# Defect formation energy, maximum shift of a host atom and outward shift of the neighbours of point defects in crystals that contain aluminium, calculated values

Using PBE in VASP 6.6.1, we calculated the defect formation energy, maximum shift of a host atom and outward shift of the neighbours of 7 point defects in crystals that contain aluminium, which the table below summarizes.

```json
[
  {"crystal": "Al5AuW2", "crystal structure": "P4/mmm", "defect": "Au vacancy, cell of 31 atoms", "defect formation energy (eV)": 0.915, "max. shift of a host atom (Å)": 0.13, "mean outward shift of neighbours (Å)": -0.07},
  {"crystal": "Al2GaAs2P", "crystal structure": "P3m1", "defect": "As vacancy (next to 4 Al), +1.5% biaxial strain in the (0001) plane, cell of 23 atoms", "defect formation energy (eV)": 3.848, "max. shift of a host atom (Å)": 0.46, "mean outward shift of neighbours (Å)": -0.18},
  {"crystal": "TaAl3", "crystal structure": "I4/mmm", "defect": "Ta vacancy, cell of 35 atoms", "defect formation energy (eV)": 1.811, "max. shift of a host atom (Å)": 0.13, "mean outward shift of neighbours (Å)": -0.03},
  {"crystal": "Al6As5P", "crystal structure": "Cm", "defect": "As vacancy (site 1 of 5), cell of 23 atoms", "defect formation energy (eV)": 3.840, "max. shift of a host atom (Å)": 0.44, "mean outward shift of neighbours (Å)": -0.15},
  {"crystal": "AlInSbAs", "crystal structure": "Pmm2", "defect": "In-on-Al antisite, cell of 32 atoms", "defect formation energy (eV)": 0.258, "max. shift of a host atom (Å)": 0.15, "mean outward shift of neighbours (Å)": 0.14},
  {"crystal": "AlGa4As2P3", "crystal structure": "Imm2", "defect": "P vacancy (next to 2 Al and 2 Ga), cell of 29 atoms", "defect formation energy (eV)": 3.717, "max. shift of a host atom (Å)": 0.42, "mean outward shift of neighbours (Å)": -0.16},
  {"crystal": "Ga3AlAs4", "crystal structure": "P3m1", "defect": "Ga vacancy (site 1 of 3), cell of 31 atoms", "defect formation energy (eV)": 3.108, "max. shift of a host atom (Å)": 0.25, "mean outward shift of neighbours (Å)": -0.19}
]
```

A higher defect formation energy is, in most cases, accompanied by a larger maximum shift of a host atom. The trend does not hold for the Ta vacancy in TaAl3 and the In-on-Al antisite in AlInSbAs. Although the defect formation energy of the Ta vacancy in TaAl3 is higher (1.811 eV compared with 0.258 eV), its maximum shift of a host atom is smaller, at 0.13 Å against 0.15 Å. Averaged over the 3 crystals that contain phosphorus, the maximum shift of a host atom is 0.44 Å, against 0.17 Å for the other crystals.